# Calculated density, Fermi velocity and volume per atom of crystals of two elements

For 12 crystals of two elements, the density, Fermi velocity and volume per atom were calculated with PBE using CP2K 2026.2, and the results are gathered in the following table.

| crystal | structure | density (g/cm³) | mean Fermi velocity (×10⁵ m/s) | volume per atom (Å³) |
|---|---|---|---|---|
| AuPt | R-3m | 19.50 | 6.1 | 16.7 |
| OsSi | CsCl type | 14.05 | 8.5 | 12.9 |
| NiSe | NiAs type | 7.30 | 3.9 | 15.7 |
| AgF | rock salt | 6.62 | 2.0 | 15.9 |
| NbP | wurtzite | 5.18 | 2.5 | 19.8 |
| CuF | zinc blende | 4.66 | 1.1 | 14.7 |
| WS3 | ReO3 type | 4.57 | 5.4 | 25.5 |
| MoSe3 | ReO3 type | 4.54 | 5.4 | 30.4 |
| CuS | zinc blende | 4.45 | 4.8 | 17.8 |
| CaCd | CsCl type | 4.35 | 7.1 | 29.1 |
| CaSi2 | CdI2 type | 2.47 | 6.4 | 21.6 |
| LiMg | R-3m | 1.21 | 9.5 | 21.5 |

The largest volume per atom in the table is found for MoSe3, namely 30.4 Å³, and the smallest for OsSi, namely 12.9 Å³. On the whole, crystals with a higher density tend to have a smaller volume per atom, although the tendency is not without exceptions. An exception can be seen in MoSe3 compared with LiMg, since MoSe3 has a higher density (4.54 g/cm³ as opposed to 1.21 g/cm³) but a larger volume per atom (30.4 Å³ as opposed to 21.5 Å³). That MoSe3 is denser than LiMg even though its atoms occupy more room is explained by their greater average mass: 83.2 u for MoSe3, compared with 15.6 u for LiMg. CuF and WS3 share almost the same density (4.66 g/cm³ as against 4.57 g/cm³), and yet the volume per atom of CuF, 14.7 Å³, stands clearly apart from the 25.5 Å³ of WS3.

Measured volumes are, as a rule, slightly smaller than those from PBE, and measured densities accordingly slightly higher.